Values of distance to the site's neighbours, substitution energy, density of states near the Fermi level and change in volume per atom for a set of titanium-doped crystals

We look at 9 titanium-doped crystals in this table. The columns hold the distance to the site's neighbours, substitution energy, density of states near the Fermi level and change in volume per atom. Every value was calculated with the unnamed plane-wave code using r2SCAN.

\begin{tabular}{lrrrrrr}
\hline
crystal & crystal structure & defect & mean distance to neighbours (Å) & substitution energy (eV) & DOS within 0.4 eV of the Fermi level (states/eV per atom) & change in volume (\%) \\
\hline
TaW7N8 & Pm & Ti-doped, cell of 32 atoms & 2.1763 & -4.43 & 0.419 & -0.508 \\
W & bcc & Ti-doped, cell of 32 atoms & 2.7534 & -0.76 & 0.388 & -0.112 \\
W2MoSi4Ge2 & Fmm2 & Ti-doped, cell of 27 atoms & 2.6489 & -0.45 & 0.223 & 0.433 \\
Ta2NbP3 & Amm2 & Ti-doped, cell of 30 atoms & 2.5213 & -0.10 & 0.262 & -0.051 \\
Hf2CO & R-3m & Ti-doped, cell of 28 atoms & 2.2860 & -0.07 & 0.271 & -1.050 \\
AlRu & CsCl type & Ti-doped, cell of 32 atoms & 2.7127 & -0.07 & 0.623 & 1.137 \\
Hf8C5 & R-3m & Ti-doped, cell of 26 atoms & 2.1644 & 0.10 & 0.377 & -0.898 \\
ZrNb3C4 & R-3m & Ti-doped, cell of 32 atoms & 2.2490 & 0.19 & 0.325 & -1.334 \\
NaBi & P4/mmm & Ti-doped, cell of 32 atoms & 3.3054 & 0.73 & 0.336 & 0.557 \\
\hline
\end{tabular}

Now compare substitution energy and density of states near the Fermi level. In this table there is no clear relation between them. Now group the crystals. Take the 3 that contain tungsten. Their substitution energy averages -1.88 eV. For the rest, the average is 0.13 eV. For Ti-doped NaBi the substitution energy is 0.73 eV. No crystal in the table goes above that. For Ti-doped TaW7N8 it is -4.43 eV, and none goes below. The defect energies refer to exchange of atoms with the pure elements. The defects themselves are neutral.